Below are 8 aluminium-doped crystals. Their distance to the site's neighbours, substitution energy and change in volume per atom come from calculations with PET-MAD-S 1.6, run in UPET.

```
crystal,crystal structure,defect,mean distance to neighbours (Å),substitution energy (eV),change in volume (%)
CaBe2Ge2,P4/nmm,"Al-doped, cell of 30 atoms",2.430,-0.04,-0.3
SiGe3,R3m,"Al-doped, cell of 64 atoms",2.438,0.00,0.1
LaCu2Ge2,I4/mmm,"Al-doped, cell of 25 atoms",2.460,0.40,0.3
Ni3IrSi3Ge,Pm,"Al-doped, cell of 32 atoms",2.538,-0.17,0.4
Mo3Si,Fm-3m,"Al-doped, cell of 32 atoms",2.709,-0.20,0.7
Si3Ge2,C2/m,"Al-doped, cell of 30 atoms",2.435,0.28,0.9
Cu,fcc,"Al-doped, cell of 27 atoms",2.543,-0.66,1.0
YB4,P4/mbm,"Al-doped, cell of 40 atoms",1.961,4.76,3.5
```

For most crystals here, the distance to the site's neighbours and the substitution energy change in opposite directions. A larger distance to the site's neighbours usually comes with a lower substitution energy. Not every pair fits. Compare Al-doped LaCu2Ge2 (distance to the site's neighbours 2.460 Å, substitution energy 0.40 eV) with Al-doped CaBe2Ge2 (distance to the site's neighbours 2.430 Å, substitution energy -0.04 eV). The distance to the site's neighbours is larger for Al-doped LaCu2Ge2, and yet the substitution energy is higher. For the distance to the site's neighbours, the two ends of the range are Al-doped Mo3Si and Al-doped YB4. Al-doped Mo3Si sits at the top with 2.709 Å, and Al-doped YB4 sits at the bottom with 1.961 Å. Two points apply to the defects. They are neutral, and their energies are for exchange of atoms with the pure elements.